Calculated phonon-limited resistivity at 300 K, electron mean free path at 300 K, density of states near the Fermi level and mean nearest-neighbour distance are given here for 17 elemental crystals. The method is PBEsol, and the program is the unnamed code.

| crystal | resistivity from phonons at 300 K (μΩ cm) | electron mean free path at 300 K (nm) | DOS within 0.2 eV of the Fermi level (states/eV per atom) | mean nearest-neighbour distance (Å) |
|---|---|---|---|---|
| Cu (fcc) | 2 | 40.46 | 0.30 | 2.519 |
| W (bcc) | 5 | 17.08 | 0.45 | 2.732 |
| Na (bcc) | 4 | 38.99 | 0.46 | 3.612 |
| Na (fcc) | 3 | 41.14 | 0.46 | 3.718 |
| Na (C2/m) | 4 | 39.15 | 0.47 | 3.683 |
| Li (R-3m) | 10 | 10.09 | 0.50 | 3.045 |
| K (bcc) | 6 | 37.60 | 0.73 | 4.518 |
| Hf (P6/mmm) | 32 | 4.61 | 0.82 | 2.914 |
| Ta (Pm-3n) | 82 | 2.28 | 0.99 | 2.703 |
| Ir (hcp) | 8 | 5.58 | 1.14 | 2.705 |
| Ba (bcc) | 30 | 9.41 | 1.23 | 4.228 |
| Ta (bcc) | 12 | 3.70 | 1.30 | 2.841 |
| Zr (fcc) | 31 | 1.96 | 1.43 | 3.157 |
| Rh (P6_3/mmc) | 7 | 6.21 | 1.45 | 2.673 |
| Y (P6_3/mmc) | 51 | 2.66 | 1.51 | 3.503 |
| Y (R-3m) | 56 | 2.65 | 1.53 | 3.491 |
| Pt (R-3m) | 15 | 3.61 | 1.83 | 2.747 |

A longer electron mean free path at 300 K mostly goes with a lower phonon-limited resistivity at 300 K. This is a tendency, not a strict rule. The tendency fails for Li and Rh. The electron mean free path at 300 K is 10.09 nm for Li and 6.21 nm for Rh. The phonon-limited resistivity at 300 K is 10 μΩ cm for Li and 7 μΩ cm for Rh, so that of Li is higher.

Of the crystals in the table, Ta (Pm-3n) has the highest phonon-limited resistivity at 300 K, at 82 μΩ cm. The lowest phonon-limited resistivity at 300 K belongs to Cu, at 2 μΩ cm. Averaged over the 3 crystals that contain sodium, the phonon-limited resistivity at 300 K is 4 μΩ cm. Averaged over the others, it is 25 μΩ cm.